## Computed Fermi velocity and degree of spin polarisation near the Fermi level for crystals that contain germanium

The table gives the Fermi velocity and degree of spin polarisation near the Fermi level of 13 crystals that contain germanium, all of which I computed at the LDA level using FLEUR. The geometries come from an earlier relaxation with PBEsol, not from the method used for the properties.

```
crystal	structure	mean Fermi velocity (×10⁵ m/s)	degree of spin polarisation (%)
Mn2CoGe	F-43m	1.25	91.61
CrGe	zinc blende	1.51	38.70
CrCo2Ge	Heusler	1.64	75.38
Mn3Ge	Cu3Au type	1.86	66.61
Fe3Ge	Cu3Au type	1.92	49.48
CoGe	CsCl type	2.87	48.97
VCd2Ge	P4/mmm	2.89	45.24
VAl2Ge	P4/mmm	3.26	16.00
MnCoAgGe	F-43m	3.29	21.25
MnFeAgGe	F-43m	3.53	19.60
MnCoRhGe	F-43m	4.44	33.00
MnNiAgGe	F-43m	4.49	5.39
MnAgPtGe	F-43m	5.24	1.20
```

I observe a tendency for the Fermi velocity to decrease as the degree of spin polarisation near the Fermi level increases, with some exceptions. An exception is found for Fe3Ge and CrGe: the degree of spin polarisation near the Fermi level of Fe3Ge is higher (49.48 % against 38.70 %), yet its Fermi velocity is higher (1.92 ×10⁵ m/s against 1.51 ×10⁵ m/s).

Averaged over the 4 crystals that contain silver, the degree of spin polarisation near the Fermi level is 11.86 %. The remaining crystals average 51.67 %. Of all entries, Mn2CoGe has the highest degree of spin polarisation near the Fermi level (91.61 %) and MnAgPtGe the lowest (1.20 %).